Ionisation energy, minimum direct gap and electron affinity for a set of films that contain gallium

The following table collects calculated values of the ionisation energy, minimum direct gap and electron affinity for 10 films that contain gallium. Each value was obtained with PBEsol, as implemented in GPAW. Each crystal structure had first been relaxed using r2SCAN.

| crystal | crystal structure | film | ionisation energy (eV) | minimum direct gap (eV) | electron affinity (eV) |
|---|---|---|---|---|---|
| Ga2O3(0001) | R-3c | 6.7 Å | 7.1 | 3.11 | 4.1 |
| AlGaInP3(010) | Cm | 7.9 Å | 5.4 | 1.57 | 4.0 |
| GaInAs2(11-20) | P3m1 | 6.2 Å | 5.2 | 1.26 | 4.3 |
| AlGa3As3P(010) | Cm | 7.9 Å | 5.1 | 1.53 | 4.0 |
| AlGa2Sb2As(11-20) | P3m1 | 4.2 Å | 5.0 | 1.61 | 3.6 |
| Ga6As5P(010) | Cm | 11.9 Å | 4.9 | 1.21 | 4.0 |
| Ga3InSb2As2(11-20) | P3m1 | 6.4 Å | 4.9 | 0.46 | 4.5 |
| GaAs(110) | zinc blende | 14.3 Å | 4.9 | 0.96 | 4.1 |
| Ga4Sb3As(010) | Cm | 4.3 Å | 4.8 | 1.49 | 3.7 |
| Al2GaSb2As(010) | Imm2 | 19.1 Å | 4.7 | 0.64 | 4.1 |

- The ionisation energy ranges from 4.7 eV for Al2GaSb2As(010) to 7.1 eV for Ga2O3(0001).
- The ionisation energy and the minimum direct gap tend to increase together.
- GaInAs2(11-20) and AlGa2Sb2As(11-20) run against this tendency. GaInAs2(11-20) has the higher ionisation energy (5.2 eV against 5.0 eV), yet its minimum direct gap is smaller (1.26 eV against 1.61 eV).